Table of distance to the site's neighbours and density of states near the Fermi level for point defects in crystals that contain tin

All values in the table below are results of calculations with PBEsol in GPAW. They give the distance to the site's neighbours and density of states near the Fermi level of 9 point defects in crystals that contain tin.

```json
[
  {"crystal": "InAu5Sn6", "crystal structure": "C2/m", "defect": "16.7% Pb", "mean distance to neighbours (Å)": 2.9386, "DOS within 0.4 eV of the Fermi level (states/eV per atom)": 0.40},
  {"crystal": "Ti2Ga2GeSn", "crystal structure": "P4mm", "defect": "As-doped, cell of 24 atoms", "mean distance to neighbours (Å)": 2.7666, "DOS within 0.4 eV of the Fermi level (states/eV per atom)": 0.51},
  {"crystal": "TiSnSe4", "crystal structure": "–", "defect": "16.7% In, sheet", "mean distance to neighbours (Å)": 2.7347, "DOS within 0.4 eV of the Fermi level (states/eV per atom)": 0.31},
  {"crystal": "GeSnSe4", "crystal structure": "–", "defect": "16.7% Sb, sheet", "mean distance to neighbours (Å)": 2.6901, "DOS within 0.4 eV of the Fermi level (states/eV per atom)": 0.22},
  {"crystal": "Si4GeSn3", "crystal structure": "P-43m", "defect": "16.7% Sb", "mean distance to neighbours (Å)": 2.6294, "DOS within 0.4 eV of the Fermi level (states/eV per atom)": 0.25},
  {"crystal": "Ge5Sn", "crystal structure": "Imm2", "defect": "4% As, +1.6% biaxial strain in the (100) plane", "mean distance to neighbours (Å)": 2.6035, "DOS within 0.4 eV of the Fermi level (states/eV per atom)": 0.13},
  {"crystal": "ZrSnSe2S2", "crystal structure": "–", "defect": "25% Al, sheet", "mean distance to neighbours (Å)": 2.5277, "DOS within 0.4 eV of the Fermi level (states/eV per atom)": 0.33},
  {"crystal": "Si2Ge5Sn", "crystal structure": "P3m1", "defect": "As-doped, cell of 32 atoms", "mean distance to neighbours (Å)": 2.5150, "DOS within 0.4 eV of the Fermi level (states/eV per atom)": 0.15},
  {"crystal": "Ge3Sn", "crystal structure": "P-4m2", "defect": "8.33% Al", "mean distance to neighbours (Å)": 2.4801, "DOS within 0.4 eV of the Fermi level (states/eV per atom)": 0.20}
]
```

The density of states near the Fermi level and the distance to the site's neighbours tend to rise together across the table. The tendency does not hold for ZrSnSe2S2 with 25% Al and GeSnSe4 with 16.7% Sb. With a density of states near the Fermi level of 0.33 states/eV per atom, ZrSnSe2S2 with 25% Al exceeds GeSnSe4 with 16.7% Sb (0.22 states/eV per atom), but the distance to the site's neighbours of ZrSnSe2S2 with 25% Al, 2.5277 Å, is smaller than that of GeSnSe4 with 16.7% Sb, 2.6901 Å.